For 9 crystals of space group R3m that contain oxygen, the density and volume per atom were calculated with MACE-MPA-0, using MACE 0.3.16. The table collects the results. Mean atomic masses are given by the formula of each crystal and are not results of the calculations.

```
crystal    density (g/cm³)  volume per atom (Å³)  mean atomic mass (u)
Mg2SeSO2             3.514                  15.1                  31.9
BaHf3O6              9.308                  13.7                  76.9
K2TaNbO6             5.549                  13.4                  44.8
TiGe2SnO6            5.038                  13.4                  40.8
Zn4CuO5              5.458                  12.3                  40.5
LiAgO                5.786                  12.5                  43.6
KNbO3                4.356                  13.7                  36.0
CeO                  6.492                  20.0                  78.1
MgGaInO4             5.360                  12.1                  39.0
```

The density ranges from 3.514 g/cm³ for Mg2SeSO2 to 9.308 g/cm³ for BaHf3O6. There is a tendency for the mean atomic mass to be higher in crystals whose density is higher. The tendency does not hold for BaHf3O6 and CeO. The density of BaHf3O6 is higher (9.308 g/cm³ against 6.492 g/cm³), but its mean atomic mass is lower (76.9 u against 78.1 u). Why is CeO the less dense crystal despite its heavier atoms? Its atoms take up more room, 20.0 Å³ per atom compared with 13.7 Å³ for BaHf3O6. Since density is mean atomic mass divided by volume per atom, this accounts for the difference. Some of the crystals listed exist only on paper. The calculations do not tell which of them can be made.